Crystals that contain palladium: density, mean nearest-neighbour distance, minimum direct gap and formation energy

For 13 crystals that contain palladium, the table gives the density, mean nearest-neighbour distance, minimum direct gap and formation energy that CP2K 2026.2 yields at the rev-vdW-DF2 level.

```json
[
  {"crystal": "ZrPdSi (half-Heusler)", "density (g/cm³)": 6.61, "mean nearest-neighbour distance (Å)": 2.6402, "minimum direct gap (eV)": 1.21, "formation energy (eV/atom)": -0.7541},
  {"crystal": "HfPdS4 (P2/m)", "density (g/cm³)": 5.65, "mean nearest-neighbour distance (Å)": 2.4614, "minimum direct gap (eV)": 0.52, "formation energy (eV/atom)": -1.0231},
  {"crystal": "K2PdCl4 (P4/mmm)", "density (g/cm³)": 2.70, "mean nearest-neighbour distance (Å)": 2.5894, "minimum direct gap (eV)": 1.28, "formation energy (eV/atom)": -1.5470},
  {"crystal": "Rb2Pd3Se4 (Fddd)", "density (g/cm³)": 5.50, "mean nearest-neighbour distance (Å)": 2.7443, "minimum direct gap (eV)": 0.87, "formation energy (eV/atom)": -0.6650},
  {"crystal": "TiPdSi (half-Heusler)", "density (g/cm³)": 6.02, "mean nearest-neighbour distance (Å)": 2.5380, "minimum direct gap (eV)": 1.54, "formation energy (eV/atom)": -0.6366},
  {"crystal": "K2PdF4 (P4/mmm)", "density (g/cm³)": 3.34, "mean nearest-neighbour distance (Å)": 2.2159, "minimum direct gap (eV)": 1.23, "formation energy (eV/atom)": -2.2299},
  {"crystal": "K2PdBr4 (P4/mmm)", "density (g/cm³)": 3.58, "mean nearest-neighbour distance (Å)": 2.7422, "minimum direct gap (eV)": 0.94, "formation energy (eV/atom)": -1.3891},
  {"crystal": "Rb2Pd3Te4 (Fddd)", "density (g/cm³)": 5.84, "mean nearest-neighbour distance (Å)": 2.9182, "minimum direct gap (eV)": 0.44, "formation energy (eV/atom)": -0.6086},
  {"crystal": "CsRbPdBr5Cl (Imm2)", "density (g/cm³)": 4.39, "mean nearest-neighbour distance (Å)": 2.7460, "minimum direct gap (eV)": 0.42, "formation energy (eV/atom)": -1.3186},
  {"crystal": "CsRbPdBr5F (Imm2)", "density (g/cm³)": 4.38, "mean nearest-neighbour distance (Å)": 2.6511, "minimum direct gap (eV)": 0.61, "formation energy (eV/atom)": -1.4155},
  {"crystal": "PdPtS4 (P2_1/c)", "density (g/cm³)": 6.02, "mean nearest-neighbour distance (Å)": 2.2131, "minimum direct gap (eV)": 0.72, "formation energy (eV/atom)": -0.3747},
  {"crystal": "HfPdSi (half-Heusler)", "density (g/cm³)": 9.38, "mean nearest-neighbour distance (Å)": 2.6208, "minimum direct gap (eV)": 1.54, "formation energy (eV/atom)": -0.7267},
  {"crystal": "Rb2Pd3S4 (Fddd)", "density (g/cm³)": 4.64, "mean nearest-neighbour distance (Å)": 2.6191, "minimum direct gap (eV)": 1.24, "formation energy (eV/atom)": -0.8133}
]
```

Crystals with a higher density mostly have a higher formation energy as well. One exception involves ZrPdSi and Rb2Pd3Te4. The density of ZrPdSi is higher (6.61 g/cm³ against 5.84 g/cm³), but its formation energy is lower (-0.7541 eV/atom against -0.6086 eV/atom). Replacing the element by the next one down its group, as in Rb2Pd3S4 -0.8133 eV/atom, Rb2Pd3Se4 -0.6650 eV/atom, Rb2Pd3Te4 -0.6086 eV/atom, increases the formation energy each time. The table places PdPtS4 at the top in formation energy, with -0.3747 eV/atom, and K2PdF4 at the bottom, with -2.2299 eV/atom. The mean formation energy reaches -1.7220 eV/atom among the 3 crystals that contain potassium and -0.8336 eV/atom among the rest.